### Band gap and effective hole mass of crystals of space group Amm2

For 11 crystals of space group Amm2, we worked out the band gap and effective hole mass. The method was GLLB-SC, and the program was GPAW. The table shows the values. Before these calculations, the structures had been relaxed with a different method, PBE.

\begin{tabular}{lrr}
\hline
crystal & band gap (eV) & hole mass (mₑ) \\
\hline
PbZrO3 & 4.82 & 0.7 \\
Cd2SeSO8 & 4.36 & 2.2 \\
Mg2Zn2SeS3 & 3.78 & 0.6 \\
KNa2S3 & 2.66 & 1.7 \\
Ag5PS4Cl2 & 2.57 & 1.3 \\
Al4AsP3 & 2.42 & 0.4 \\
Mg3Cd5Te8 & 2.16 & 0.3 \\
Ga3InN4 & 1.48 & 0.3 \\
AlGa3As3P & 1.36 & 0.2 \\
Na4Au2SbAs & 1.34 & 0.6 \\
Al3InSb4 & 1.32 & 0.2 \\
\hline
\end{tabular}

In most cases, a larger band gap goes with a larger effective hole mass. There may be exceptions. Mg3Cd5Te8 does not fit the trend when compared with Na4Au2SbAs. It has the larger band gap of the two (2.16 eV and 1.34 eV). However, its effective hole mass is smaller (0.3 mₑ and 0.6 mₑ).

PbZrO3 and KNa2S3 are also an exception. PbZrO3 has the larger band gap (4.82 eV against 2.66 eV), but its effective hole mass is smaller (0.7 mₑ against 1.7 mₑ). The mean band gap is 3.34 eV for the 4 crystals that contain sulfur. It is 2.13 eV for the other crystals.